This table covers 12 crystals that contain molybdenum. It shows the c-axis Drude plasma energy, density of states near the Fermi level and mean nearest-neighbour distance of each. The values were computed with r2SCAN, using the unnamed plane-wave code.

| crystal | structure | c-axis Drude plasma energy (eV) | DOS within 0.2 eV of the Fermi level (states/eV per atom) | mean nearest-neighbour distance (Å) |
|---|---|---|---|---|
| RuMo | R-3m | 7.53 | 0.961 | 2.7424 |
| W3Mo2 | I4/mmm | 7.48 | 0.454 | 2.7358 |
| Nb2Mo3 | R-3m | 6.49 | 0.528 | 2.7473 |
| Mo2N | rutile | 4.90 | 0.654 | 2.0160 |
| NbMoSiC | P3m1 | 3.61 | 0.671 | 2.3030 |
| Al2PtMo | P4/mmm | 3.52 | 0.698 | 2.6789 |
| TiMoC | R3m | 3.43 | 0.680 | 2.1028 |
| VMoN | I4_1md | 3.31 | 0.439 | 2.0305 |
| Nb2MoN3 | P-6m2 | 3.29 | 0.372 | 2.2053 |
| AlCu2Mo3 | P4/mmm | 2.70 | 0.558 | 2.6433 |
| TiMoN | I4_1md | 2.56 | 0.691 | 2.0616 |
| MoGeC2 | R3m | 1.69 | 0.356 | 1.9913 |

The c-axis Drude plasma energy ranges from 1.69 eV to 7.53 eV. The low end is MoGeC2. The high end is RuMo. Crystals with a higher c-axis Drude plasma energy mostly have a larger mean nearest-neighbour distance as well. This is a tendency, not a strict rule. An exception: Mo2N has a c-axis Drude plasma energy of 4.90 eV, above the 2.70 eV of AlCu2Mo3. Its mean nearest-neighbour distance, 2.0160 Å, is smaller than the 2.6433 Å of AlCu2Mo3. The 3 crystals that contain carbon have a mean c-axis Drude plasma energy of 2.91 eV. The remaining crystals average 4.64 eV.